### Crystals that contain ruthenium compared by net spin moment per atom, formation energy and degree of spin polarisation near the Fermi level

Below, net spin moment per atom, formation energy and degree of spin polarisation near the Fermi level for 12 crystals that contain ruthenium. All of it was calculated in the unnamed code at the PBE level.

| crystal | net moment per atom (μB) | formation energy (eV/atom) | degree of spin polarisation (%) |
|---|---|---|---|
| KHf2RuO6 (C2/m) | 0.10 | -2.3253 | 99.4 |
| Sr2ZrRuO6 (I4/m) | 0.20 | -2.5399 | 99.0 |
| BaSrRuSnO6 (I-4) | 0.20 | -1.9138 | 98.5 |
| BaSrTiRuO6 (F-43m) | 0.20 | -2.4560 | 80.7 |
| Cu3Ru (Fm-3m) | 0.35 | 0.3156 | 63.5 |
| TaRuO4 (Cmmm) | 0.16 | -1.8829 | 49.6 |
| CaLaRu2O6 (Fm-3m) | 0.28 | -1.8197 | 41.4 |
| Ni3Ru (R-3m) | 0.30 | 0.1125 | 35.5 |
| SrRu2PbO6 (I-42m) | 0.35 | -1.3540 | 33.3 |
| TiRuPb2O6 (P4/mmm) | 0.08 | -1.6006 | 20.8 |
| BaRu2SnO6 (Imm2) | 0.22 | -1.3160 | 17.4 |
| Zr2CoNi2RuSi4 (C222) | 0.06 | -0.7950 | 10.1 |

A higher formation energy usually comes with a lower degree of spin polarisation near the Fermi level here, with some exceptions. The trend fails for Cu3Ru and TiRuPb2O6. Cu3Ru leads in formation energy, 0.3156 eV/atom to -1.6006 eV/atom, and yet its degree of spin polarisation near the Fermi level of 63.5 % is higher than the 20.8 % of TiRuPb2O6. Looking at degree of spin polarisation near the Fermi level, the range runs from 10.1 % for Zr2CoNi2RuSi4 up to 99.4 % for KHf2RuO6.